**Calculated mean nearest-neighbour distance, formation energy and density of crystals that contain molybdenum**

Here we summarize PBEsol calculations in Quantum ESPRESSO of the mean nearest-neighbour distance, formation energy and density for 10 crystals that contain molybdenum. Note that the mean atomic mass comes from the formula alone, not from the calculations.

| crystal | structure | mean atomic mass (u) | mean nearest-neighbour distance (Å) | formation energy (eV/atom) | density (g/cm³) |
|---|---|---|---|---|---|
| Ta3MoC4 | Pm-3m | 85.9 | 2.207 | −0.490 | 13.27 |
| HfMoN2 | P312 | 75.6 | 2.203 | −1.127 | 11.77 |
| CoMo3 | Pm-3n | 86.7 | 2.484 | 0.064 | 10.24 |
| Nb3Mo | Fm-3m | 93.7 | 2.794 | −0.062 | 9.26 |
| NbMoN | P4/nmm | 67.6 | 2.144 | −0.934 | 9.24 |
| NbMo2N3 | P-6m2 | 54.5 | 2.172 | −0.827 | 9.02 |
| TiRu2MoSi2 | Pmc2_1 | 67.0 | 2.455 | −0.644 | 7.99 |
| TiNi2MoSi2 | Pmc2_1 | 52.9 | 2.358 | −0.744 | 6.99 |
| Ba3Mo2O7 | I4/mmm | 59.7 | 2.189 | −2.544 | 6.92 |
| BaSrMo2O6 | P4/mmm | 51.3 | 2.146 | −2.526 | 6.75 |

Of all the crystals listed, Nb3Mo has the largest mean nearest-neighbour distance (2.794 Å) and NbMoN the smallest (2.144 Å). The formation energy and the mean nearest-neighbour distance tend to move in the same direction here, so crystals with a higher formation energy generally have a larger mean nearest-neighbour distance. The trend does not hold for NbMoN and Ba3Mo2O7. With −0.934 eV/atom against −2.544 eV/atom, NbMoN has the higher formation energy, and still its mean nearest-neighbour distance, at 2.144 Å, is smaller than that of Ba3Mo2O7, at 2.189 Å. NbMo2N3 and HfMoN2 also go against the tendency. The formation energy of NbMo2N3 is higher (−0.827 eV/atom against −1.127 eV/atom), but its mean nearest-neighbour distance (2.172 Å) is smaller than that of HfMoN2 (2.203 Å).